**Films that contain zirconium compared by surface energy and mean nearest-neighbour distance**

Each row of the table is one of 14 films that contain zirconium, and the columns give the surface energy and mean nearest-neighbour distance. These values were obtained by calculation with MACE-MPA-0 in MACE.

| crystal | crystal structure | film | surface energy (J/m²) | mean nearest-neighbour distance (Å) |
|---|---|---|---|---|
| ZrTi3O8(010) | Cmmm | 10.0 Å | 0.7 | 1.932 |
| ZrHfO4(010) | Pmmn | 7.1 Å | 0.9 | 2.033 |
| ZrHfTi4N6(100) | C2/m | 4.6 Å | 2.7 | 2.132 |
| ZrTiN2(110) | P4/mmm | 8.9 Å | 1.3 | 2.156 |
| ZrTaC2(110) | P4/mmm | 9.1 Å | 1.9 | 2.222 |
| ZrN(001) | rock salt | 9.1 Å | 1.4 | 2.231 |
| ZrAlC2(110) | P4/mmm | 6.8 Å | 1.3 | 2.231 |
| Zr2HfN3(010) | Immm | 6.8 Å | 1.4 | 2.239 |
| YbZrSi2(010) | Amm2 | 6.1 Å | 1.5 | 2.624 |
| CaZrCu2Sn2(11-20) | R3m | 4.5 Å | 1.0 | 2.688 |
| Zr2Si(100) | I4/mcm | 6.6 Å | 2.2 | 2.733 |
| Zr2Ga(101) | I4/mcm | 8.4 Å | 1.6 | 2.798 |
| ZrGeSb(101) | P4/nmm | 6.9 Å | 1.1 | 2.801 |
| ZrTe(11-20) | NiAs type | 3.7 Å | 0.6 | 2.916 |

Scanning the mean nearest-neighbour distance column, you will find the largest value for ZrTe(11-20), at 2.916 Å, and the smallest for ZrTi3O8(010), at 1.932 Å. It is worth checking whether mean nearest-neighbour distance and surface energy are related. In this table they show no clear connection.